This table shows the elastic constant C13, elastic constant C33 and Poisson's ratio of 10 crystals that contain cobalt. None of the values is measured: all were calculated in CP2K 2026.2 with PBE.

```
crystal,structure,C13 (GPa),C33 (GPa),Poisson's ratio
CoNi2Sn6,I4/mmm,50,135.1,0.320
Al3Co,P4/mmm,63,152.7,0.372
Co2NCl,P-4m2,67,222.6,0.377
CoNi2Ge6,I4/mmm,83,148.3,0.353
TiAlCoAg,P4mm,108,157.1,0.329
Al2Co,I4/mmm,111,208.7,0.312
Al2CoCu,P4/mmm,126,203.8,0.314
CoRuSi2,P4/mmm,145,403.5,0.349
Co3IrSi4,R3,154,389.8,0.310
CoIrSi2,P4/mmm,209,293.5,0.402
```

Among the crystals in the table, CoRuSi2 has the highest elastic constant C33 (403.5 GPa), and CoNi2Sn6 has the lowest elastic constant C33 (135.1 GPa). Crystals with a higher elastic constant C13 tend to have a higher elastic constant C33 as well. The tendency is not without exceptions. Compare TiAlCoAg with Co2NCl: the elastic constant C13 of TiAlCoAg, 108 GPa, is higher than the 67 GPa of Co2NCl, and yet the elastic constant C33 of TiAlCoAg, 157.1 GPa, is lower than that of Co2NCl, 222.6 GPa. The 3 crystals that contain silicon have a mean elastic constant C33 of 362.3 GPa, while the others average 175.5 GPa.